Crystals that contain selenium: calculated band gap, density and effective hole mass

We calculated band gap, density and effective hole mass for 11 crystals that contain selenium. The method was WC, and the program was SIESTA. The mean atomic mass comes directly from the formula, not from the calculations.

| crystal | band gap (eV) | density (g/cm³) | hole mass (mₑ) | mean atomic mass (u) |
|---|---|---|---|---|
| Mg2ZnCdSeS3 (Cm) | 2.09 | 3.60 | 0.483 | 50 |
| Mg3ZnSe4 (P3m1) | 2.00 | 3.66 | 0.447 | 57 |
| Mg3CdSe4 (Cm) | 1.95 | 3.81 | 0.432 | 63 |
| LiInSe2 (Pna2_1) | 1.65 | 4.41 | 0.502 | 70 |
| MgZn2Se3 (Imm2) | 1.69 | 4.47 | 0.310 | 65 |
| Zn8Se3S5 (P3m1) | 1.56 | 4.70 | 0.411 | 58 |
| MgZn2CdSe4 (P-42m) | 1.33 | 4.78 | 0.278 | 73 |
| Zn5Se4S (I-4m2) | 1.43 | 5.02 | 0.251 | 67 |
| ZnPbSeS (P3m1) | 0.72 | 5.66 | 0.723 | 96 |
| ZnPb3Se4 (P3m1) | 0.75 | 6.28 | 0.524 | 125 |
| MgPb2Se2S (P3m1) | 0.45 | 6.90 | 0.203 | 105 |

No clear pattern links the effective hole mass to the density in this set.